# Crystals that contain bismuth: formation energy and band gap

The table lists the formation energy and band gap of 10 crystals that contain bismuth, calculated with LAK in VASP.

| crystal | structure | formation energy (eV/atom) | band gap (eV) |
|---|---|---|---|
| NbBi | I4_1md | 0.3962 | 0.0 |
| LiV4BiO12 | P-1 | -2.4269 | 2.0 |
| YBi2 | Cmce | -0.4536 | 0.0 |
| Ru4BiP | P4mm | 0.2035 | 0.0 |
| ScBiO3 | R3c | -2.6257 | 3.7 |
| AlPb2BiO6 | P4/mmm | -1.6204 | 0.0 |
| NbBiO4 | I4_1/amd | -2.2129 | 3.4 |
| TaRuBi | half-Heusler | 0.0133 | 0.7 |
| AlBiO3 | R3c | -2.3131 | 3.6 |
| Sr2TaBiO6 | R-3 | -2.8248 | 3.1 |

- Averaged over the 6 crystals that contain oxygen, the band gap is 2.6 eV. The remaining crystals average 0.2 eV.
- On the whole, the formation energy falls as the band gap rises.
- NbBiO4 and LiV4BiO12 run against this: NbBiO4 has the larger band gap (3.4 eV against 2.0 eV), yet its formation energy is higher, -2.2129 eV/atom against -2.4269 eV/atom.

Some of these crystals exist only on paper, and calculations like these do not show which of them can be made.